For each of 15 point defects in crystals that contain niobium, the table lists the change in volume per atom and distance to the site's neighbours. These are computed values, obtained with MACE-MPA-0 as implemented in MACE 0.3.16.

| crystal | crystal structure | defect | change in volume (%) | mean distance to neighbours (Å) |
|---|---|---|---|---|
| Ta2NbN3 | P-6 | 25% Bi | 5.5 | 2.3587 |
| LiNbS2 | P6_3/mmc | 25% Br | 4.3 | 2.7637 |
| TiNb2MoSi8 | C222 | 6.25% Bi | 3.2 | 2.9347 |
| NbAl2Co | P4/mmm | 25% Hf | 1.8 | 2.7663 |
| NbB2 | P6/mmm | Zr-doped, cell of 24 atoms | 1.1 | 2.5033 |
| Ti2NbN3 | P-3m1 | O-doped, cell of 24 atoms | 0.9 | 2.2194 |
| NbVC2 | P-6m2 | B-doped, cell of 36 atoms | 0.6 | 2.1889 |
| Nb4InC3 | P6_3/mmc | 4.17% Zr | 0.5 | 2.3014 |
| Nb3Ru | P4/mmm | Sc-doped, cell of 32 atoms | 0.2 | 2.8387 |
| Nb3Sb | Pm-3n | Ta-doped, cell of 32 atoms | −0.1 | 3.0898 |
| NbGe2 | P6_222 | 11.1% Ta | −0.1 | 2.7983 |
| TiNbC2 | R-3m | N-doped, cell of 28 atoms | −0.4 | 2.2264 |
| Ta3Nb2C5 | R-3m | Ti-doped, cell of 40 atoms | −0.6 | 2.2209 |
| CaNbPd6 | P4/mmm | Mg-doped, cell of 32 atoms | −1.5 | 2.8722 |
| Li3NbS4 | P-43m | 8.33% Ga | −3.1 | 2.3927 |

The largest distance to the site's neighbours in the table belongs to Ta-doped Nb3Sb, at 3.0898 Å. The smallest belongs to B-doped NbVC2, at 2.1889 Å. Knowing the change in volume per atom of a crystal in this table tells little about its distance to the site's neighbours.